The band gap, density and volume per atom of crystals of three elements

Calculations with mBEEF in VASP supplied the band gap, density and volume per atom for the 10 crystals of three elements listed here. The mean atomic mass is included for reference. It depends only on the formula and not on any calculation.

\begin{tabular}{lrrrrr}
\hline
crystal & structure & mean atomic mass (u) & band gap (eV) & density (g/cm³) & volume per atom (Å³) \\
\hline
GaAlP2 & R3m & 39.66 & 2.08 & 3.2 & 20.4 \\
Al2TeC & P-4m2 & 48.39 & 0.00 & 4.3 & 18.6 \\
HfVO4 & P-42\_1m & 48.90 & 0.40 & 7.3 & 11.1 \\
KTaO3 & cubic perovskite & 53.61 & 2.51 & 7.0 & 12.7 \\
ScPdP & half-Heusler & 60.78 & 0.76 & 5.7 & 17.8 \\
LaSO & Cmce & 62.32 & 2.11 & 5.3 & 19.6 \\
VNi4Mo & Pmmm & 63.61 & 0.00 & 9.2 & 11.5 \\
NbVMo2 & F-43m & 83.94 & 0.00 & 9.1 & 15.3 \\
ZrTaN & P4/nmm & 95.39 & 0.00 & 11.2 & 14.2 \\
ZnCdTe2 & P-4m2 & 108.25 & 1.30 & 5.6 & 31.8 \\
\hline
\end{tabular}

Of all the entries, ZrTaN shows the highest density and GaAlP2 the lowest: 11.2 g/cm³ against 3.2 g/cm³. Crystals with a higher density tend, on the whole, to have a smaller volume per atom. One departure from the rule concerns ZrTaN and HfVO4. Although ZrTaN has the higher density (11.2 g/cm³, compared with 7.3 g/cm³), its volume per atom of 14.2 Å³ is larger than the 11.1 Å³ of HfVO4. The higher density of ZrTaN compared with HfVO4 follows entirely from its heavier atoms, with a mean atomic mass of 95.39 u against 48.90 u. This outweighs the larger volume per atom of ZrTaN. The 3 crystals that contain vanadium have a mean density of 8.5 g/cm³, the others one of 6.0 g/cm³. ScPdP and ZnCdTe2 have nearly the same density, 5.7 g/cm³ and 5.6 g/cm³, but clearly different volumes per atom: 17.8 Å³ and 31.8 Å³.